### Computed maximum atomic spin moment and gap between filled and empty levels for point defects in crystals that contain oxygen

The table lists maximum atomic spin moment and gap between filled and empty levels for 10 point defects in crystals that contain oxygen, all computed with PBEsol in GPAW 26.7.0.

```json
[
  {"crystal": "MgZnCdO3", "crystal structure": "Cmc2_1", "defect": "Mg vacancy, cell of 23 atoms", "max. spin moment of an atom (μB)": 0.280, "gap between filled and empty levels (eV)": 0.000},
  {"crystal": "MgZnO2", "crystal structure": "Pmmm", "defect": "Au-doped, cell of 48 atoms", "max. spin moment of an atom (μB)": 0.456, "gap between filled and empty levels (eV)": 0.370},
  {"crystal": "In2O3", "crystal structure": "R-3c", "defect": "Zn-doped, cell of 30 atoms", "max. spin moment of an atom (μB)": 0.094, "gap between filled and empty levels (eV)": 0.000},
  {"crystal": "MgMnO2", "crystal structure": "P2_1/m", "defect": "Mn-on-Mg antisite (site 2 of 2), cell of 32 atoms", "max. spin moment of an atom (μB)": 4.215, "gap between filled and empty levels (eV)": 0.571},
  {"crystal": "ZrHfO4", "crystal structure": "P2_1/m", "defect": "In-doped, cell of 24 atoms", "max. spin moment of an atom (μB)": 0.266, "gap between filled and empty levels (eV)": 0.167},
  {"crystal": "YNbGe2O8", "crystal structure": "I-4", "defect": "Nb-on-Ge antisite (site 2 of 2), cell of 24 atoms", "max. spin moment of an atom (μB)": 0.346, "gap between filled and empty levels (eV)": 0.000},
  {"crystal": "Ti2MnSnO6", "crystal structure": "R3", "defect": "Ti vacancy (3-fold site), cell of 39 atoms", "max. spin moment of an atom (μB)": 4.271, "gap between filled and empty levels (eV)": 0.570},
  {"crystal": "ZnSnO3", "crystal structure": "R32", "defect": "Bi-doped, cell of 40 atoms", "max. spin moment of an atom (μB)": 0.139, "gap between filled and empty levels (eV)": 0.000},
  {"crystal": "TiGeO3", "crystal structure": "–", "defect": "16.7% Sb, sheet", "max. spin moment of an atom (μB)": 0.115, "gap between filled and empty levels (eV)": 0.075},
  {"crystal": "CO2", "crystal structure": "Ima2", "defect": "4.17% P", "max. spin moment of an atom (μB)": 0.349, "gap between filled and empty levels (eV)": 1.282}
]
```

With almost equal maximum atomic spin moment (0.346 μB and 0.349 μB), the Nb-on-Ge antisite in YNbGe2O8 and CO2 with 4.17% P still differ clearly in gap between filled and empty levels (0.000 eV and 1.282 eV). Crystals with a larger maximum atomic spin moment mostly have a larger gap between filled and empty levels too. The Mg vacancy in MgZnCdO3 and TiGeO3 with 16.7% Sb go against this: the Mg vacancy in MgZnCdO3 has the larger maximum atomic spin moment (0.280 μB vs 0.115 μB), yet its gap between filled and empty levels is smaller (0.000 eV vs 0.075 eV).